The table lists the bulk modulus, shear modulus, elastic constant C33 and maximum zone-centre phonon frequency without LO shift of 8 crystals that contain iron. All values were calculated with MACE-MPA-0 in MACE 0.3.16.

```
crystal,structure,bulk modulus (GPa),shear modulus (GPa),C33 (GPa),"max. phonon at Γ, no LO shift (cm⁻¹)"
Mn3Fe3Sn2,P-6m2,73.13,44,125.43,209.2
Ti2MnAl2FePt2,P-4m2,168.19,61,194.23,308.0
Zr2Mn3Fe3N2,P-4m2,146.83,64,242.40,427.7
TiVFe2,P4/mmm,159.69,82,284.15,324.7
MnFe2Pt9,P4/mmm,240.41,94,331.61,200.0
Hf2FeCuO6,R3,149.38,44,195.81,602.5
Fe4Si3Ge,R3,172.47,117,318.95,367.5
MnFeTe2,P-3m1,44.60,31,70.65,158.8
```

The shear modulus and the elastic constant C33 tend to rise together. There may be exceptions. The tendency does not hold for Ti2MnAl2FePt2 and Hf2FeCuO6. The shear modulus of Ti2MnAl2FePt2 is 61 GPa, that of Hf2FeCuO6 is 44 GPa. The elastic constant C33 of Ti2MnAl2FePt2 is 194.23 GPa, that of Hf2FeCuO6 is 195.81 GPa, so it is lower for Ti2MnAl2FePt2. MnFe2Pt9 has the highest elastic constant C33, with 331.61 GPa. MnFeTe2 has the lowest, with 70.65 GPa.